**Calculated lattice parameter b, lattice parameter c and density of states near the Fermi level of crystals of space group P2_1/m that contain silicon**

The table below lists the lattice parameter b, lattice parameter c and density of states near the Fermi level of 6 crystals of space group P2_1/m that contain silicon, all of which I calculated with PBEsol in SIESTA 5.4.2.

```
crystal   b (Å)  c (Å)  DOS within 0.2 eV of the Fermi level (states/eV per atom)
NiRuSiGe   3.03   6.27                                                       0.36
TiVSi2     3.63   6.23                                                       0.66
TiTaSi2    3.69   6.43                                                       0.51
HfTiSi2    3.69   6.68                                                       0.27
ZrTiSi2    3.70   6.75                                                       0.29
ZrTiSiGe   3.71   7.32                                                       0.37
```

There is a rough trend in the table. The crystals with a larger lattice parameter c usually also have a larger lattice parameter b. For NiRuSiGe and TiVSi2, the relation is reversed. The lattice parameter c of NiRuSiGe is larger (6.27 Å against 6.23 Å), but its lattice parameter b is smaller (3.03 Å against 3.63 Å). I found the largest lattice parameter c for ZrTiSiGe, at 7.32 Å, while the smallest belongs to TiVSi2, at 6.23 Å.